## The minimum direct gaps of crystals that contain indium

The table lists the minimum direct gaps of 11 crystals that contain indium, calculated with PBE+D4 in CP2K. Before these calculations, the structures were relaxed with PBE. Only the mean atomic mass is taken directly from the formula.

```
crystal      structure  mean atomic mass (u)  minimum direct gap (eV)
Ga4In4As3P5         Cm                  69.9                     0.21
Al2Ga5InAs8         Cm                  69.8                     0.16
LuInO3            C2/m                  67.6                     2.31
GaIn2P3           P3m1                  65.4                     0.39
In2S3             Ia-3                  65.2                     0.59
InCuO2          Pna2_1                  52.6                     0.45
InCu7O4           C2/m                  52.0                     0.64
AlGa2InP4          R3m                  50.6                     0.88
Ga3InO6             Cm                  42.0                     1.61
AlInO3            R-3c                  38.0                     1.97
AlGa2InO6           R3                  37.7                     2.55
```

On the whole, the mean atomic mass falls as the minimum direct gap rises, though not in every case. The tendency does not hold for LuInO3 and InCu7O4: the minimum direct gap of LuInO3 is larger (2.31 eV against 0.64 eV), but its mean atomic mass, 67.6 u, is higher than that of InCu7O4, 52.0 u. The 6 crystals that contain oxygen have a mean minimum direct gap of 1.59 eV, the others one of 0.45 eV.